Calculated band gap and effective hole mass of crystals of three elements

This table gives band gap and effective hole mass for 6 crystals of three elements. None of these values are measured. They come from optB86b-vdW calculations carried out in VASP 6.6.1. The crystal structures had been relaxed with rev-vdW-DF2 before these calculations.

\begin{tabular}{lrrr}
\hline
crystal & structure & band gap (eV) & hole mass (mₑ) \\
\hline
MoTeSe & C2/m & 0.7 & 1.560 \\
Mo2Te3Se & Imm2 & 0.7 & 1.421 \\
BSbN2 & P-3m1 & 1.6 & 0.592 \\
B6PN5 & R32 & 1.9 & 0.483 \\
AlBAs2 & Pmm2 & 0.4 & 0.468 \\
B6SbN5 & R32 & 1.0 & 0.351 \\
\hline
\end{tabular}

The effective hole mass is largest for MoTeSe (1.560 mₑ) and smallest for B6SbN5 (0.351 mₑ). The effective hole mass and the band gap do not appear to be related in any clear way for these crystals. The mean effective hole mass is 0.475 mₑ for the 3 crystals that contain nitrogen and 1.150 mₑ for all others.